# The Debye temperature, Poisson's ratio and formation energy of crystals of space group C2/m

We report the calculated Debye temperature, Poisson's ratio and formation energy of 10 crystals of space group C2/m. All values come from PET-OMat-S runs in UPET.

\begin{tabular}{lrrr}
\hline
crystal & elastic Debye temperature (K) & Poisson's ratio & formation energy (eV/atom) \\
\hline
AgAuPd2 & 235 & 0.362 & -0.088 \\
TaNb4P5 & 347 & 0.361 & -0.580 \\
SrScGa8 & 233 & 0.334 & -0.306 \\
HfNb4N5 & 532 & 0.310 & -1.135 \\
Zr2HfCrN4 & 551 & 0.288 & -1.427 \\
Sc2Al2InN5 & 729 & 0.252 & -1.132 \\
Ru3OsSb8 & 327 & 0.249 & -0.166 \\
TiTaV2C4 & 725 & 0.238 & -0.618 \\
Li4BrCl3 & 344 & 0.236 & -1.880 \\
Ca5SeS4 & 413 & 0.214 & -2.127 \\
\hline
\end{tabular}

AgAuPd2 has the highest formation energy in the table at -0.088 eV/atom, while Ca5SeS4 has the lowest at -2.127 eV/atom. A higher Poisson's ratio mostly goes with a higher formation energy. Compared with Ru3OsSb8, HfNb4N5 has a higher Poisson's ratio, 0.310 against 0.249, and nevertheless a lower formation energy, -1.135 eV/atom against -0.166 eV/atom. Likewise, Zr2HfCrN4 combines a higher Poisson's ratio than TiTaV2C4 (0.288 vs. 0.238) with a lower formation energy (-1.427 eV/atom vs. -0.618 eV/atom). The Poisson's ratio of Sc2Al2InN5, 0.252, is close to that of Ru3OsSb8, 0.249. Their formation energies, -1.132 eV/atom and -0.166 eV/atom, are not.